Below are electron affinity, mean nearest-neighbour distance and minimum direct gap for 15 films that contain sulfur. All numbers come from our own PBEsol calculations in Quantum ESPRESSO 7.5.

| crystal | crystal structure | film | electron affinity (eV) | mean nearest-neighbour distance (Å) | minimum direct gap (eV) |
|---|---|---|---|---|---|
| Li2S(111) | antifluorite | 13.1 Å | 1.1 | 2.4278 | 3.6 |
| Ba2SO(11-20) | R-3m | 4.1 Å | 1.5 | 2.5528 | 2.4 |
| CaSO4(100) | Cmcm | 3.5 Å | 2.0 | 1.6325 | 5.2 |
| CsSO2F(010) | Pnma | 12.6 Å | 2.2 | 1.8545 | 4.2 |
| ZrS2(010) | P2_1/c | 6.3 Å | 3.6 | 2.4154 | 1.0 |
| ZnS(110) | zinc blende | 9.5 Å | 3.6 | 2.2767 | 2.4 |
| Zn2SeS(11-20) | R3m | 5.8 Å | 3.7 | 2.3011 | 2.2 |
| Pb5TeS4(110) | I4/m | 20.1 Å | 3.7 | 2.8171 | 0.6 |
| Zn4HgS5(11-20) | R3m | 3.8 Å | 3.7 | 2.2638 | 2.3 |
| Cu2S(001) | P4_32_12 | 7.8 Å | 3.8 | 2.2014 | 1.3 |
| MgCd3Se2S2(010) | Cm | 10.5 Å | 4.3 | 2.4914 | 1.7 |
| CdHgS2(11-20) | R3m | 6.2 Å | 4.4 | 2.4723 | 1.3 |
| PdSeS(010) | P2_1/c | 5.7 Å | 4.7 | 2.2620 | 0.8 |
| HgS(10-10) | P6_3mc | 7.2 Å | 4.7 | 2.3871 | 0.4 |
| Hg2SeS(110) | – | 9 Å, S at the surface | 5.0 | 2.5219 | 0.5 |

The electron affinity and the minimum direct gap tend to move in opposite directions: a larger electron affinity usually comes with a smaller minimum direct gap. Compare CdHgS2(11-20) with Pb5TeS4(110): the electron affinity of CdHgS2(11-20) is larger (4.4 eV against 3.7 eV), and still its minimum direct gap is larger, at 1.3 eV against 0.6 eV.

The comparison of MgCd3Se2S2(010) with ZrS2(010) yields a further exception. Here MgCd3Se2S2(010) shows the larger electron affinity, 4.3 eV against 3.6 eV for ZrS2(010), and still its minimum direct gap is larger, namely 1.7 eV rather than 1.0 eV. Averaged over the 3 crystals that contain oxygen, the minimum direct gap is 3.9 eV, against 1.5 eV for the rest.